For 19 crystals of space group C2/m that contain oxygen, we calculated the band gaps with LDA, using VASP 6.6.1. The results are collected in the table below. All structures were first relaxed with r2SCAN and then used as they were. The column with the mean atomic mass needs no calculation, since the formula fixes it.

| crystal | mean atomic mass (u) | band gap (eV) |
|---|---|---|
| Ca4RhIrO8 | 41.7 | 0.00 |
| NbO2 | 41.6 | 0.00 |
| Ba2LaRuO6 | 61.1 | 0.00 |
| Li2VO2F | 19.3 | 0.00 |
| W2S5O | 68.0 | 0.00 |
| Nb3WO8 | 49.2 | 0.00 |
| GaInAu2O4 | 80.3 | 0.00 |
| GaInAg2O4 | 58.0 | 0.42 |
| GaInCu2O4 | 47.0 | 0.57 |
| In2O3 | 55.5 | 0.87 |
| CdSn2O3 | 66.3 | 1.02 |
| Ba2TaBiO6 | 76.1 | 2.39 |
| MgV2O6 | 24.7 | 2.47 |
| Y2ScCu3O6 | 42.5 | 2.50 |
| TiO2 | 26.6 | 2.67 |
| LaCO | 55.6 | 2.90 |
| Y4Hf2TiSnO14 | 50.1 | 2.94 |
| LaNbO4 | 49.3 | 3.17 |
| La4Y2O9 | 58.5 | 3.69 |

For GaInCu2O4 0.57 eV, GaInAg2O4 0.42 eV, GaInAu2O4 0.00 eV, where one element moves down a group, the band gap falls at every step. The mean atomic mass does not follow the band gap in any clear way in this set. Averaged over the 3 crystals that contain yttrium, the band gap is 3.04 eV. For the rest it is 1.03 eV.